**Survey of transverse speed of sound, effective electron mass and formation energy across crystals that contain aluminium**

Calculations with PBEsol in VASP 6.6.1 give the transverse speed of sound, effective electron mass and formation energy of 12 crystals that contain aluminium. The table collects the results. The mean atomic mass in the table was not computed. It is fixed by the chemical formula.

<table>
<tr><th>crystal</th><th>structure</th><th>mean atomic mass (u)</th><th>transverse speed of sound (km/s)</th><th>electron mass (mₑ)</th><th>formation energy (eV/atom)</th></tr>
<tr><td>RbKAlAgF6</td><td>F-43m</td><td>37.3</td><td>1.929</td><td>0.5</td><td>-2.79</td></tr>
<tr><td>AlGa4As4P</td><td>Imm2</td><td>63.7</td><td>3.041</td><td>0.1</td><td>-0.36</td></tr>
<tr><td>Al2GaBAs4</td><td>P-42m</td><td>54.3</td><td>3.342</td><td>0.2</td><td>-0.18</td></tr>
<tr><td>Al5As2P3</td><td>R3m</td><td>37.8</td><td>3.839</td><td>0.3</td><td>-0.51</td></tr>
<tr><td>Sc2AlInSi4O14</td><td>C2</td><td>25.8</td><td>3.853</td><td>0.7</td><td>-2.95</td></tr>
<tr><td>ScAl2GaN4</td><td>P3m1</td><td>28.1</td><td>4.285</td><td>0.9</td><td>-1.29</td></tr>
<tr><td>AlGaCO</td><td>P6_3mc</td><td>31.2</td><td>4.323</td><td>0.2</td><td>-0.78</td></tr>
<tr><td>Sc5AlN6</td><td>P31m</td><td>28.0</td><td>4.370</td><td>0.4</td><td>-1.82</td></tr>
<tr><td>Al3P2N</td><td>I-4m2</td><td>26.2</td><td>4.518</td><td>0.2</td><td>-0.66</td></tr>
<tr><td>Al3InO6</td><td>R3</td><td>29.2</td><td>4.777</td><td>0.4</td><td>-2.73</td></tr>
<tr><td>GaAlN2</td><td>R3m</td><td>31.2</td><td>4.859</td><td>0.2</td><td>-1.06</td></tr>
<tr><td>Al2GaB3N6</td><td>P31m</td><td>20.0</td><td>5.961</td><td>0.7</td><td>-0.91</td></tr>
</table>

Crystals with a higher mean atomic mass tend to have a lower transverse speed of sound. The rule is not strict. Not every pair follows this. GaAlN2 has a mean atomic mass of 31.2 u, and Sc2AlInSi4O14 one of 25.8 u. The transverse speed of sound of GaAlN2 is higher, however, at 4.859 km/s compared with 3.853 km/s. Take RbKAlAgF6, with a mean atomic mass of 37.3 u, and Al5As2P3, with 37.8 u. The two are close. The transverse speed of sound, at 1.929 km/s and 3.839 km/s, is not. Whether all of these crystals can be made is not shown by such calculations. Some of them are purely theoretical.